This brief covers 8 crystals that contain silicon. Their transverse speed of sound, volume per atom and estimated Vickers hardness, as listed in the table, were calculated with SevenNet-0 in SevenNet.

| crystal | transverse speed of sound (km/s) | volume per atom (Å³) | estimated Vickers hardness (GPa) |
|---|---|---|---|
| Si7GeC8 (P3m1) | 5.82 | 10.712 | 18.1 |
| Si3Ge3N8 (R-3m) | 5.41 | 9.334 | 23.2 |
| Si7Ge3 (Cm) | 3.41 | 21.298 | 5.7 |
| Si5Sn2C (Cmm2) | 2.78 | 20.465 | 4.6 |
| Si5GeSn2 (P-42m) | 2.61 | 23.804 | 4.0 |
| Si2Ge3Sn (Imm2) | 2.04 | 24.075 | 2.8 |
| Si3Ge8Sn6C3 (Pm) | 1.88 | 22.135 | 2.8 |
| Si2Sn2C (R3m) | 1.75 | 20.836 | 2.3 |

Of all entries, the transverse speed of sound is highest for Si7GeC8, at 5.82 km/s, and lowest for Si2Sn2C, at 1.75 km/s. In general, the estimated Vickers hardness is higher where the transverse speed of sound is higher, although the trend is not strict. Si7GeC8 and Si3Ge3N8 run against this tendency. The transverse speed of sound of Si7GeC8 is higher (5.82 km/s against 5.41 km/s), yet its estimated Vickers hardness is lower (18.1 GPa against 23.2 GPa).